Calculations with PBE in VASP were carried out for 15 films that contain niobium, and the resulting work function and density of states near the Fermi level are tabulated below.

| crystal | crystal structure | film | work function (eV) | DOS within 0.2 eV of the Fermi level (states/eV per atom) |
|---|---|---|---|---|
| Nb4CS2N(11-20) | P-3m1 | 5.0 Å | 3.76 | 0.5 |
| Nb2AsP(100) | Imm2 | 8.5 Å | 4.59 | 0.7 |
| NbRu3(111) | Cu3Au type | 6.7 Å | 4.69 | 1.3 |
| NbW4(0001) | R-3m | 13.9 Å | 4.17 | 0.7 |
| HfTaNb2C3(11-20) | R3m | 6.3 Å | 3.63 | 0.5 |
| Nb2CS(010) | Imm2 | 9.5 Å | 4.47 | 0.6 |
| Hf3NbC4(11-20) | R-3m | 8.1 Å | 3.61 | 0.3 |
| NbN(110) | zinc blende | 8.4 Å | 4.30 | 0.6 |
| TiNbAl6(010) | C2/m | 9.6 Å | 4.35 | 0.6 |
| Ta4NbC5(100) | C2/m | 4.6 Å | 4.46 | 0.5 |
| Hf5NbC6(010) | C2/m | 4.9 Å | 3.50 | 0.5 |
| HfTa3NbC5(100) | – | 9 Å, Hf at the surface | 3.72 | 0.4 |
| TiNbSi4(110) | F222 | 8.4 Å | 4.19 | 0.5 |
| NbW2MoSi8(100) | – | 9 Å, Nb at the surface | 4.03 | 0.5 |
| TaNb5P6(010) | Imm2 | 5.0 Å | 4.53 | 0.9 |

NbRu3(111) has the largest work function of the table, 4.69 eV, and Hf5NbC6(010) the smallest, 3.50 eV. The work function mostly increases along with the density of states near the Fermi level.

This does not hold for NbW4(0001) and Ta4NbC5(100). The density of states near the Fermi level of NbW4(0001) is higher, 0.7 states/eV per atom against 0.5 states/eV per atom, while its work function is smaller, 4.17 eV against 4.46 eV. For the 4 crystals that contain hafnium, the work function averages 3.62 eV. The remaining crystals average 4.32 eV.